The table lists formation energy, volume per atom and density of states near the Fermi level for 12 crystals of three elements. All values were calculated with PBEsol in CP2K.

| crystal | formation energy (eV/atom) | volume per atom (Å³) | DOS within 0.2 eV of the Fermi level (states/eV per atom) |
|---|---|---|---|
| Zn2Ni6C (Fm-3m) | -0.215 | 10.48 | 0.22 |
| LaIrSi3 (I4mm) | -0.858 | 18.01 | 0.30 |
| ZrNbN2 (R-3m) | -1.597 | 11.25 | 0.36 |
| TaPtSi4 (Amm2) | -0.247 | 14.36 | 0.44 |
| NbAlRh2 (P4/mmm) | -0.712 | 14.42 | 0.53 |
| V2AlC (P6_3/mmc) | -0.582 | 11.74 | 0.55 |
| LaGa3Rh (I4mm) | -0.714 | 19.53 | 0.60 |
| ScTaPt2 (Amm2) | -0.907 | 16.84 | 0.62 |
| AlW2C (P6_3/mmc) | -0.024 | 13.07 | 0.65 |
| LaTiSi2 (Pmn2_1) | -0.631 | 19.59 | 0.67 |
| ScVPt2 (Amm2) | -0.752 | 15.75 | 0.80 |
| GaFe3C (Pm-3m) | -0.073 | 10.36 | 0.87 |

The density of states near the Fermi level ranges from 0.22 states/eV per atom for Zn2Ni6C to 0.87 states/eV per atom for GaFe3C. Knowing the density of states near the Fermi level of a crystal here says little about its formation energy.